## Computed Fermi velocity and lattice parameter c of crystals with the hcp structure

Below are 15 crystals with the hcp structure with their Fermi velocity and lattice parameter c. Each value was calculated in VASP with r2SCAN+rVV10.

\begin{tabular}{lrr}
\hline
crystal & mean Fermi velocity (×10⁵ m/s) & c (Å) \\
\hline
Yb & 3.5 & 6.290 \\
Cd & 15.1 & 5.701 \\
Sc & 2.4 & 5.175 \\
Li & 8.4 & 5.147 \\
Mg & 10.1 & 5.134 \\
Au & 13.9 & 4.850 \\
Zn & 15.3 & 4.801 \\
Al & 15.3 & 4.628 \\
Ti & 3.2 & 4.627 \\
Ir & 5.5 & 4.433 \\
Os & 8.2 & 4.318 \\
Cu & 10.5 & 4.115 \\
Ni & 2.5 & 4.061 \\
Co & 3.9 & 4.004 \\
Fe & 3.8 & 3.839 \\
\hline
\end{tabular}

Knowing the lattice parameter c of a crystal here does not help predict its Fermi velocity. A similar lattice parameter c does not mean a similar Fermi velocity. Sc and Li have 5.175 Å and 5.147 Å, but 2.4 ×10⁵ m/s and 8.4 ×10⁵ m/s. The largest lattice parameter c belongs to Yb (6.290 Å). The smallest lattice parameter c belongs to Fe (3.839 Å).